Table of shear modulus, volume per atom, band gap and density for crystals of space group Pm

Each row is one of 15 crystals of space group Pm. The columns hold the shear modulus, volume per atom, band gap and density. We calculated them in the unnamed code with rVV10.

| crystal | shear modulus (GPa) | volume per atom (Å³) | band gap (eV) | density (g/cm³) |
|---|---|---|---|---|
| WMo3O12 | 46.0 | 12.89 | 1.444 | 5.3 |
| ZnSnS2 | 15.3 | 25.96 | 0.000 | 4.0 |
| Th2Se3S3 | 15.7 | 28.08 | 1.347 | 5.9 |
| BiSbAs2O8 | 26.5 | 15.08 | 3.064 | 5.6 |
| ZrTiSe5S | 20.2 | 23.08 | 0.000 | 5.1 |
| Al4Si4Te3S | 20.2 | 26.51 | 0.909 | 3.3 |
| GePb3Se4 | 13.4 | 30.85 | 0.268 | 6.8 |
| ThSe2S | 14.4 | 28.62 | 0.965 | 6.1 |
| ReMoSeS3 | 28.2 | 18.98 | 0.000 | 6.7 |
| Ga4TeSe3 | 15.9 | 27.27 | 0.159 | 4.9 |
| ZrTiSe3S3 | 23.2 | 21.90 | 0.421 | 4.5 |
| Ge4SeS3 | 18.2 | 22.91 | 1.166 | 4.2 |
| ZrTiP2Cl2 | 19.0 | 22.56 | 1.433 | 3.3 |
| Pt2SeSO2 | 44.5 | 15.34 | 0.321 | 9.6 |
| Ge4Te3S | 18.6 | 27.99 | 0.386 | 5.2 |

The shear modulus spans a range from 13.4 GPa for GePb3Se4 to 46.0 GPa for WMo3O12. Crystals with a larger volume per atom tend to have a lower shear modulus. Al4Si4Te3S and Ge4SeS3 break the pattern. Al4Si4Te3S has the larger volume per atom, at 26.51 Å³ against 22.91 Å³. Its shear modulus, 20.2 GPa, is higher than the 18.2 GPa of Ge4SeS3. The same happens with Ge4Te3S and ZnSnS2. Ge4Te3S has a larger volume per atom than ZnSnS2 (27.99 Å³ vs. 25.96 Å³). But the shear modulus of Ge4Te3S is higher: 18.6 GPa vs. 15.3 GPa. BiSbAs2O8 (15.08 Å³) and Pt2SeSO2 (15.34 Å³) are nearly level in the volume per atom. In the shear modulus they are clearly apart, at 26.5 GPa and 44.5 GPa.

These results say nothing about whether each crystal can be made. Some of them exist only on paper.